Each row gives bulk modulus and lattice parameter a for one of 10 crystals of space group P-3m1 that contain tin. The values come from PBEsol calculations in SIESTA.

| crystal | bulk modulus (GPa) | a (Å) |
|---|---|---|
| Cd2SnS3 | 76 | 3.927 |
| Hg2SnS3 | 81 | 3.946 |
| CoCu5Sn6 | 107 | 4.068 |
| Cd2SnSe3 | 68 | 4.096 |
| SnP | 52 | 4.121 |
| SnPb2S3 | 60 | 4.159 |
| Cu5AuSn6 | 95 | 4.177 |
| SnPb2Se3 | 54 | 4.315 |
| CdAuSn2 | 69 | 4.489 |
| Au3Sn2Sb4 | 79 | 4.757 |

The lattice parameter a ranges from 3.927 Å for Cd2SnS3 to 4.757 Å for Au3Sn2Sb4. We find no clear trend of the lattice parameter a with the bulk modulus in this set. The mean lattice parameter a is 4.474 Å for crystals that contain gold, of which there are 3. For the rest it is 4.090 Å.